Crystals of the Cu3Au type that contain platinum: Young's modulus and mean nearest-neighbour distance from calculation

The table lists the calculated Young's modulus and mean nearest-neighbour distance of 8 crystals of the Cu3Au type that contain platinum, obtained at the CHGNet 0.3.0 level with the chgnet package.

| crystal | Young's modulus (GPa) | mean nearest-neighbour distance (Å) |
|---|---|---|
| Au3Pt | 32 | 2.91 |
| Pt3Sn | 39 | 2.87 |
| GaPt3 | 42 | 2.79 |
| InPt3 | 57 | 2.86 |
| Pt3Pb | 61 | 2.92 |
| MnPt3 | 63 | 2.78 |
| ZnPt3 | 82 | 2.78 |
| AlPt3 | 83 | 2.78 |

At one end of the range was AlPt3, with a Young's modulus of 83 GPa. At the other was Au3Pt, with 32 GPa. Broadly, the crystals with the higher Young's moduli were those with the smaller mean nearest-neighbour distances.

Not every pair followed this tendency. Pt3Pb had the higher Young's modulus (61 GPa against 39 GPa for Pt3Sn), yet its mean nearest-neighbour distance was larger: 2.92 Å against 2.87 Å. Down the group, the Young's modulus followed no single direction, as the series AlPt3 83 GPa, GaPt3 42 GPa, InPt3 57 GPa shows.